Calculated Debye temperature and bulk modulus of crystals of space group Pm that contain silicon

The table lists the Debye temperature and bulk modulus of 18 crystals of space group Pm that contain silicon, which I calculated with MACE-MPA-0 in MACE. The mean atomic mass is taken from the formula and is not an output of the calculations. Calculations of this kind leave open whether all of these crystals can be made. Some have only been proposed on paper.

| crystal | elastic Debye temperature (K) | mean atomic mass (u) | bulk modulus (GPa) |
|---|---|---|---|
| Pt4SiGe3 | 254.04 | 128 | 155.4 |
| CoIr5Si2Ge | 301.02 | 128 | 261.9 |
| PdPtIr2Si2Ge2 | 319.91 | 111 | 174.0 |
| HfTa3Si3Ge | 364.29 | 110 | 178.1 |
| CoIr3Si4 | 387.35 | 93 | 188.2 |
| ZrTa2NbSi3Ge | 355.43 | 88 | 144.1 |
| Ni2PdPtSi3Ge | 386.87 | 72 | 157.0 |
| Si4Ge3SnPb3C5 | 259.62 | 71 | 72.5 |
| Ni3PtSi3Ge | 404.47 | 66 | 158.0 |
| ZrTi2PtSi4 | 377.80 | 62 | 146.2 |
| Co2Ni2SiGe3 | 418.95 | 60 | 149.4 |
| CoNi5Ir2Si8 | 433.79 | 60 | 170.5 |
| ZrTi2TaSi4 | 503.80 | 60 | 155.1 |
| V3CoNi3Si | 373.34 | 52 | 187.4 |
| Co3NiSi2 | 543.24 | 49 | 224.6 |
| ZrSi4Sn3S2O14 | 406.37 | 35 | 83.3 |
| Zr3Si3N8 | 374.91 | 34 | 126.3 |
| ZrSi3Ge2N8 | 452.89 | 31 | 166.9 |

The Debye temperature ranges from 254.04 K for Pt4SiGe3 to 543.24 K for Co3NiSi2. The mean atomic mass and the Debye temperature tend to run against each other: a higher mean atomic mass mostly comes with a lower Debye temperature.

Ni3PtSi3Ge and V3CoNi3Si go against this. Ni3PtSi3Ge has the higher mean atomic mass of the two (66 u against 52 u), but its Debye temperature of 404.47 K is higher than the 373.34 K of V3CoNi3Si. Split by whether they contain germanium, the crystals give mean Debye temperatures of 351.75 K (the 10 that do) and 425.07 K (the rest). For Ni2PdPtSi3Ge the mean atomic mass is 72 u and the Debye temperature 386.87 K. For Si4Ge3SnPb3C5 the mean atomic mass is similar at 71 u, but the Debye temperature is clearly different at 259.62 K.